Computed density and volume per atom for crystals of space group Pmn2_1

The following table summarizes the density and volume per atom of 14 crystals of space group Pmn2_1, as calculated with GPAW at the PBEsol level. No calculation is involved in the mean atomic mass, which is fixed by the formula of each compound.

```
crystal	density (g/cm³)	volume per atom (Å³)	mean atomic mass (u)
TaBiTe4	8.1	30.726	150
AuIrGe2	13.4	16.614	134
Pb2SeS	8.1	26.987	131
Ag2PdSn	10.7	17.146	110
NiAuGe2	10.2	16.383	100
NiPtGe2	11.2	14.770	100
CoIrSiGe	10.9	13.457	88
ZrTaSi2	8.5	16.090	82
AlGaInAs3	4.9	24.573	73
Zr2SiAs	6.6	17.867	71
TiCoGe2	7.5	13.935	63
Co2AsP	7.7	12.037	56
NiPdSi2	6.9	13.306	55
Si3C	2.7	14.677	24
```

The largest volume per atom in the table is found for TaBiTe4 (30.726 Å³), and the smallest for Co2AsP (12.037 Å³). A larger volume per atom is generally accompanied by a higher mean atomic mass, although the trend is not strict.

This tendency does not hold for Zr2SiAs and NiPtGe2. Although Zr2SiAs has the larger volume per atom of the two (17.867 Å³ against 14.770 Å³), its mean atomic mass, 71 u, is lower than that of NiPtGe2, 100 u. The trend is not followed by AlGaInAs3 and NiAuGe2 either. With 24.573 Å³, AlGaInAs3 has the larger volume per atom of the two (compared with 16.383 Å³ for NiAuGe2), but its mean atomic mass of 73 u is lower than that of NiAuGe2, 100 u. Averaged over the 3 crystals that contain cobalt, the volume per atom is 13.143 Å³. For the rest of the table, the average is 19.013 Å³.